**The band gap and mean nearest-neighbour distance of crystals that contain oxygen**

Listed below are 8 crystals that contain oxygen together with their band gap and mean nearest-neighbour distance, as calculated with HISS using the unnamed code.

```
crystal             band gap (eV)  mean nearest-neighbour distance (Å)
BeO (wurtzite)               11.0                                1.636
Al2O3 (R-3c)                  9.7                                1.846
ZrVO4 (Pc)                    3.8                                1.879
BiO2 (C2/c)                   3.2                                2.072
SiGePb6O2 (P4/mmm)            0.0                                2.674
IrRuO4 (I4_1md)               0.0                                1.912
IrO2 (rutile)                 0.0                                1.938
Hf4C3O (Cmmm)                 0.0                                2.275
```

In general, a larger band gap goes with a smaller mean nearest-neighbour distance, although the trend is not strict. The trend does not hold for BiO2 and IrRuO4. Although the band gap of BiO2 is larger, at 3.2 eV compared with 0.0 eV, its mean nearest-neighbour distance is larger: 2.072 Å against 1.912 Å.